This page collects the calculated band gap and density of 11 crystals of three elements, obtained with rSCAN in VASP.

```json
[
  {"crystal": "CuSiSb2", "structure": "P4/mmm", "band gap (eV)": 0.00, "density (g/cm³)": 6.929},
  {"crystal": "Ti2SiGe", "structure": "P-6m2", "band gap (eV)": 0.00, "density (g/cm³)": 4.684},
  {"crystal": "Ti3InC", "structure": "Pm-3m", "band gap (eV)": 0.00, "density (g/cm³)": 5.936},
  {"crystal": "Cd5SeS4", "structure": "I4/mmm", "band gap (eV)": 0.29, "density (g/cm³)": 6.111},
  {"crystal": "BaLiBi", "structure": "P-6m2", "band gap (eV)": 0.71, "density (g/cm³)": 5.737},
  {"crystal": "Na2PdC2", "structure": "P-3m1", "band gap (eV)": 0.99, "density (g/cm³)": 3.289},
  {"crystal": "Mg3HgS4", "structure": "P-4m2", "band gap (eV)": 2.26, "density (g/cm³)": 3.572},
  {"crystal": "SrTiO3", "structure": "I4/mcm", "band gap (eV)": 2.31, "density (g/cm³)": 5.103},
  {"crystal": "RbCdBr3", "structure": "P6_3mc", "band gap (eV)": 3.39, "density (g/cm³)": 4.280},
  {"crystal": "SnSiO4", "structure": "P2_1", "band gap (eV)": 3.80, "density (g/cm³)": 3.276},
  {"crystal": "ZrSiO4", "structure": "I4_1/amd", "band gap (eV)": 5.22, "density (g/cm³)": 4.651}
]
```

At 6.929 g/cm³, the density of CuSiSb2 is the highest in the table. At 3.276 g/cm³, that of SnSiO4 is the lowest. Crystals with a higher density mostly have a smaller band gap.

ZrSiO4 goes against this: its density is higher than that of Na2PdC2 (4.651 g/cm³ against 3.289 g/cm³), yet its band gap is larger (5.22 eV against 0.99 eV). Similar density does not mean similar band gap: Ti2SiGe and ZrSiO4 have 4.684 g/cm³ and 4.651 g/cm³, but 0.00 eV and 5.22 eV.